## Computed bulk modulus, Young's modulus, minimum optical phonon frequency and Poisson's ratio for a set of crystals of space group Pmm2

For 8 crystals of space group Pmm2 I computed the bulk modulus, Young's modulus, minimum optical phonon frequency and Poisson's ratio with EAM in LAMMPS. The table gives the results.

```
crystal       bulk modulus (GPa)  Young's modulus (GPa)  min. optical phonon at Γ (cm⁻¹)  Poisson's ratio
Fe3Co2Ni7                    160                    173                              107           0.3190
Co6NiPd                      180                    162                               79           0.3500
Fe2Co2Ni3Pd                  152                    146                              122           0.3400
Fe3Ni4Pd2Pt3                 179                    146                               75           0.3644
AgAuPt2                      205                    134                               58           0.3908
Fe4Ni2PdPt                   155                    129                              100           0.3613
AlCoNiPt                     153                    127                              103           0.3614
FeCo2Pt                      203                    125                               97           0.3977
```

- Of all entries, Fe3Co2Ni7 shows the highest Young's modulus, at 173 GPa, while the lowest Young's modulus belongs to FeCo2Pt, at 125 GPa.
- As a tendency, the crystals whose Poisson's ratio is higher have a lower Young's modulus.
- An exception to this tendency: Fe3Ni4Pd2Pt3 has a Poisson's ratio of 0.3644, above the 0.3613 of Fe4Ni2PdPt, but its Young's modulus (146 GPa) is higher than that of Fe4Ni2PdPt (129 GPa).
- The mean Young's modulus is 132 GPa for the 5 crystals that contain platinum and 160 GPa for the remaining ones.